Table of band gap and maximum atomic spin moment for crystals that contain manganese

The table below lists band gap and maximum atomic spin moment for 18 crystals that contain manganese. All values were calculated with HSE06 in VASP 6.6.1. The structures were not relaxed with the method used here. That step was done with PBE.

\begin{tabular}{lrrr}
\hline
crystal & structure & band gap (eV) & max. spin moment of an atom (μB) \\
\hline
LiScMn2O4 & Pmmm & 0.0 & 3.43 \\
Sr2MnCoO5 & P4/mmm & 0.0 & 3.46 \\
BaSrMnCoO5 & Pmmm & 0.0 & 3.52 \\
MnSnTe3 & R3 & 0.0 & 4.30 \\
NaLiMn2Se4 & Pm & 0.0 & 4.36 \\
MnTe & NiAs type & 0.0 & 4.39 \\
Sc2MnS4 & spinel & 1.9 & 4.46 \\
MnZnS2 & P3m1 & 2.2 & 4.50 \\
Y2MnSe4 & spinel & 1.6 & 4.51 \\
MnCrTe2 & P4/mmm & 0.0 & 4.52 \\
MnCdTe2 & R3m & 1.5 & 4.53 \\
MnCdTe2 & P4/mmm & 0.0 & 4.56 \\
LiMnPO4 & I-4 & 4.9 & 4.57 \\
MnSO4 & Cmcm & 5.0 & 4.63 \\
Ta2Mn2O7 & Fd-3m & 3.2 & 4.64 \\
MnF2 & rutile & 4.9 & 4.65 \\
LiMnF3 & Pccn & 4.9 & 4.65 \\
RbMnF3 & cubic perovskite & 4.2 & 4.65 \\
\hline
\end{tabular}

6 crystals in the table contain oxygen. Their mean maximum atomic spin moment is 4.04 μB, against 4.51 μB for the others. Crystals with a larger band gap mostly have a larger maximum atomic spin moment as well. It is a tendency, not a strict rule. Compare Sc2MnS4 with MnCdTe2 (P4/mmm). Sc2MnS4 has the larger band gap of the two, 1.9 eV against 0.0 eV. Its maximum atomic spin moment is still smaller, 4.46 μB against 4.56 μB.